**Elastic constant C13, minimum optical phonon frequency and elastic constant C12 across crystals of two elements**

The table holds calculated elastic constant C13, minimum optical phonon frequency and elastic constant C12 for 11 crystals of two elements. All runs used MACE-MPA-0 in MACE.

| crystal | C13 (GPa) | min. optical phonon at Γ (cm⁻¹) | C12 (GPa) |
|---|---|---|---|
| Nb2Se5 (I4/mmm) | 22.40 | −48.72 | 49.2 |
| MgSe (wurtzite) | 32.82 | 59.31 | 39.4 |
| Ge3Sn (P-6m2) | 34.73 | 38.20 | 46.0 |
| Ge7Pb (P3m1) | 36.47 | 36.13 | 42.4 |
| Fe5Ni (P-3m1) | 37.19 | 44.40 | 62.0 |
| Th2Pd (I4/mcm) | 59.49 | 56.95 | 76.8 |
| ThAl2 (P6/mmm) | 65.15 | 142.64 | 53.1 |
| Zr7Co6 (R-3m) | 102.98 | 42.02 | 87.5 |
| CuRu (P3m1) | 123.44 | 44.97 | 170.2 |
| Nb3Pd4 (I4/mmm) | 141.19 | 68.61 | 196.9 |
| WC (WC type) | 313.02 | 578.98 | 306.1 |

WC has the highest minimum optical phonon frequency here (578.98 cm⁻¹), while Nb2Se5 has the lowest (−48.72 cm⁻¹). Where the minimum optical phonon frequency is higher, the elastic constant C13 is usually higher too. I note an exception in MgSe and Zr7Co6. The minimum optical phonon frequency is 59.31 cm⁻¹ for MgSe and 42.02 cm⁻¹ for Zr7Co6, and the elastic constant C13 is 32.82 GPa and 102.98 GPa, so the elastic constant C13 of MgSe is lower. ThAl2 compared with CuRu is a further case. Its minimum optical phonon frequency is higher (142.64 cm⁻¹ vs. 44.97 cm⁻¹), and its elastic constant C13 is nevertheless lower (65.15 GPa vs. 123.44 GPa). Negative entries in this table are imaginary frequencies. They show that the structure is not stable in this form.